For 15 crystals that contain zinc, the shear modulus, elastic constant C12 and longitudinal speed of sound listed here were calculated with PBEsol, using VASP 6.6.1. Only the mean atomic mass was not calculated, since it follows directly from the formula.

```
crystal             shear modulus (GPa)  C12 (GPa)  mean atomic mass (u)  longitudinal speed of sound (km/s)
ZnGa4CdO8 (F-43m)                    64        152                    42                               6.466
Zn3CdSiSnO8 (R3m)                    29        152                    42                               5.755
LuZnAgP2 (P3m1)                      46         65                    82                               4.597
Zn6TeSe3S2 (P3m1)                    29         49                    68                               4.522
BaZn2P2 (I4/mmm)                     34         20                    66                               4.490
MgZn5Se6 (P3m1)                      25         48                    69                               4.380
Zn2HgS3 (I-4m2)                      26         39                    71                               4.366
Zn3CdSe3S (R3m)                      25         46                    72                               4.318
ZnBeTe2 (P3m1)                       30         36                    82                               4.139
ZnTe (wurtzite)                      24         38                    96                               3.782
Zn2AlAuTe4 (I-42m)                   22         43                   108                               3.634
ZnBeHgTe3 (P3m1)                     22         32                   110                               3.470
ZnHgSe2 (P3m1)                       19         44                   106                               3.429
ZnCd2Te3 (I-4m2)                     17         24                   112                               3.380
ZnIn2Se4 (I-4)                       19         29                    87                               3.300
```

Between ZnCd2Te3 and ZnGa4CdO8 lies the full spread in shear modulus, from 17 GPa to 64 GPa. Broadly, the shear modulus and the longitudinal speed of sound move in the same direction: the higher the one, the higher the other, with some exceptions. One exception is ZnBeTe2: its shear modulus is higher than that of MgZn5Se6 (30 GPa against 25 GPa), yet its longitudinal speed of sound, 4.139 km/s, is lower than that of MgZn5Se6, 4.380 km/s.